Table of shear modulus, elastic constant C44 and density of states near the Fermi level: crystals that contain titanium

The table below gives the shear modulus, elastic constant C44 and density of states near the Fermi level of 11 crystals that contain titanium. All values were calculated with WC in SIESTA.

| crystal | structure | shear modulus (GPa) | C44 (GPa) | DOS within 0.2 eV of the Fermi level (states/eV per atom) |
|---|---|---|---|---|
| Ti3NbN4 | Pm-3m | 202.17 | 156.4 | 0.426 |
| TiN | rock salt | 199.21 | 170.6 | 0.405 |
| TiC | rock salt | 191.45 | 177.6 | 0.150 |
| TiGa | P4/mmm | 72.80 | 111.3 | 0.705 |
| TiAl | P4/mmm | 70.20 | 120.1 | 0.925 |
| TiIn | P4/mmm | 59.08 | 86.7 | 0.838 |
| TiZn3 | Cu3Au type | 56.25 | 95.7 | 0.755 |
| TiCu3 | Fm-3m | 55.22 | 122.7 | 0.717 |
| KTiS2 | P-3m1 | 39.27 | 38.8 | 0.664 |
| TiAg | CsCl type | 34.10 | 76.7 | 0.859 |
| Ti2Pt | antifluorite | 22.30 | 18.0 | 1.022 |

No crystal in the table exceeds the elastic constant C44 of TiC, which is 177.6 GPa, and none falls below that of Ti2Pt, which is 18.0 GPa. Crystals with a higher elastic constant C44 mostly have a higher shear modulus as well.

Compare TiC with Ti3NbN4. The elastic constant C44 of TiC is higher (177.6 GPa against 156.4 GPa), while its shear modulus is lower (191.45 GPa against 202.17 GPa), contrary to the tendency. Along TiAl 120.1 GPa, TiGa 111.3 GPa, TiIn 86.7 GPa, where only one element moves down its group, the elastic constant C44 falls step by step.